### Crystals that contain magnesium: calculated minimum direct gap, formation energy and volume per atom

For each of 19 crystals that contain magnesium, the minimum direct gap, formation energy and volume per atom were calculated using HSE06 as implemented in the unnamed code, and the results are collected in the following table.

| crystal | minimum direct gap (eV) | formation energy (eV/atom) | volume per atom (Å³) |
|---|---|---|---|
| MgGeO3 (R-3) | 6.150 | -2.20 | 9.67 |
| MgGaInO4 (R3m) | 3.930 | -2.08 | 11.59 |
| Mg3N2 (R-3c) | 2.344 | -0.73 | 11.90 |
| Mg2V2O7 (C2/m) | 4.358 | -2.63 | 12.05 |
| Mg5SeS4 (C2/m) | 3.509 | -1.55 | 18.09 |
| MgCdS2 (P4/mmm) | 2.503 | -1.09 | 19.09 |
| Mg2GeSnS6 (R3) | 2.268 | -0.76 | 19.89 |
| MgCu2SiSe2S2 (Fmm2) | 2.402 | -0.77 | 20.49 |
| MgZnS2 (P3m1) | 3.622 | -1.26 | 21.34 |
| Mg2ZnCd2S5 (Imm2) | 3.059 | -1.13 | 23.18 |
| Mg2HfGeSe6 (R3) | 0.826 | -0.96 | 23.39 |
| Mg2Zn2HgSe5 (I-4m2) | 1.856 | -0.97 | 25.63 |
| Mg2Zn3TeSe4 (R3m) | 1.526 | -0.98 | 25.68 |
| MgAg2GeSe4 (I-4) | 1.597 | -0.58 | 26.07 |
| MgCu2GeTe4 (I-42m) | 1.008 | -0.40 | 28.66 |
| Mg4Te3S (Cm) | 2.717 | -1.14 | 30.62 |
| MgAg2GeTe4 (I-42m) | 0.816 | -0.37 | 32.12 |
| MgZn2Hg2Te5 (I-4m2) | 1.118 | -0.55 | 32.44 |
| MgGaInTe4 (I-4) | 2.143 | -0.62 | 34.05 |

Crystals with a larger volume per atom generally have a smaller minimum direct gap, although the trend is not without exceptions. A comparison of MgZnS2 and Mg3N2 runs against this tendency. MgZnS2 has the larger volume per atom of the two (21.34 Å³ against 11.90 Å³), while its minimum direct gap (3.622 eV) is larger than that of Mg3N2 (2.344 eV).

Mg2ZnCd2S5 (23.18 Å³) and Mg2HfGeSe6 (23.39 Å³) differ little in volume per atom. Their minimum direct gaps, 3.059 eV and 0.826 eV, are however clearly distinct. Averaged over the 3 crystals that contain oxygen, the volume per atom is 11.10 Å³. For the other crystals the average is 24.54 Å³. The volume per atom ranges from 9.67 Å³ for MgGeO3 to 34.05 Å³ for MgGaInTe4.